## Calculated mean nearest-neighbour distance and net spin moment per atom of films with (001) faces

Consider 17 films with (001) faces. For each of them, mean nearest-neighbour distance and net spin moment per atom were calculated with PBEsol, using VASP, and the results are collected in the table.

| crystal | crystal structure | film | mean nearest-neighbour distance (Å) | net moment per atom (μB) |
|---|---|---|---|---|
| CrSb2(001) | Pnnm | 7.8 Å | 2.639 | 1.1 |
| MgMnGe(001) | – | 13 Å, Mg at the surface | 2.556 | 0.6 |
| MnAlGe(001) | P4/nmm | 11.7 Å | 2.552 | 0.7 |
| CoRh(001) | P2/m | 18.9 Å | 2.502 | 1.0 |
| Al2CoRu2(001) | – | 14 Å, Co at the surface | 2.500 | 0.5 |
| Fe3NiPd(001) | – | 13 Å, Pd at the surface | 2.453 | 1.8 |
| Co(001) | fcc | 5.2 Å | 2.423 | 1.8 |
| Fe3Ni2(001) | – | 13 Å, Ni at the surface | 2.409 | 1.8 |
| FeNi(001) | C2/m | 17.0 Å | 2.401 | 1.6 |
| Co4Ni(001) | Immm | 18.3 Å | 2.401 | 1.4 |
| FeCo4(001) | C2/m | 15.8 Å | 2.400 | 1.8 |
| MnNi2Se3(001) | – | 8 Å, Ni at the surface | 2.393 | 0.6 |
| Gd2YN3(001) | – | 7 Å, Gd at the surface | 2.365 | 2.3 |
| Mn3Fe2S5(001) | – | 12 Å, Fe at the surface | 2.360 | 1.9 |
| Co3NiPd(001) | – | 8 Å, Ni at the surface | 2.358 | 1.3 |
| GaMo4S8(001) | F-43m | 9.7 Å | 2.305 | 0.0 |
| MnO2(001) | rutile | 5.7 Å | 1.773 | 1.0 |

Plotted against each other, mean nearest-neighbour distance and net spin moment per atom would show no clear trend in this table. Both MnNi2Se3(001) and Mn3Fe2S5(001) have close values of mean nearest-neighbour distance (2.393 Å and 2.360 Å), yet MnNi2Se3(001) has a net spin moment per atom of 0.6 μB and Mn3Fe2S5(001) one of 1.9 μB. Reading down the column, Gd2YN3(001) has the largest net spin moment per atom, 2.3 μB, and GaMo4S8(001) the smallest, 0.0 μB.